Listed below are 12 crystals of four elements with their volume per atom and minimum direct gap. These are calculated values, obtained with SCAN in VASP 6.6.1. The mean atomic mass follows from the formula alone and was not calculated.

```
crystal,mean atomic mass (u),volume per atom (Å³),minimum direct gap (eV)
K2PtI3Br (Amm2),105,39.413,1.482
Sn4Pb2Se5S (Cm),110,28.020,0.244
AlGaIn2As4 (P-4m2),78,25.346,0.579
ZrPbBi2O6 (Pmm2),81,17.227,1.292
BaHfP2O8 (P-3m1),42,14.851,5.226
Sr2ZrPbO6 (Fm-3m),57,14.722,2.977
CaTiPb2O6 (P4mm),60,13.980,1.992
BaTa2Bi2O9 (I4/mmm),76,13.618,2.799
BaHfN2O8 (P-3m1),39,13.238,3.702
SrCaSn2O6 (Fm-3m),46,13.161,2.297
Li2GaRhO4 (P-3m1),31,11.211,1.364
Si2SnPbO8 (Cmmm),43,10.297,1.383
```

The volume per atom ranges from 10.297 Å³ for Si2SnPbO8 to 39.413 Å³ for K2PtI3Br. Crystals with a higher mean atomic mass tend, on the whole, to have a larger volume per atom as well.

For BaTa2Bi2O9 and BaHfP2O8 the tendency is reversed. The mean atomic mass is 76 u for BaTa2Bi2O9 and 42 u for BaHfP2O8, while the volume per atom is 13.618 Å³ and 14.851 Å³, so that the volume per atom of BaTa2Bi2O9 is smaller despite its higher mean atomic mass. The mean volume per atom is 13.589 Å³ for the 9 crystals that contain oxygen, against 30.926 Å³ for the rest.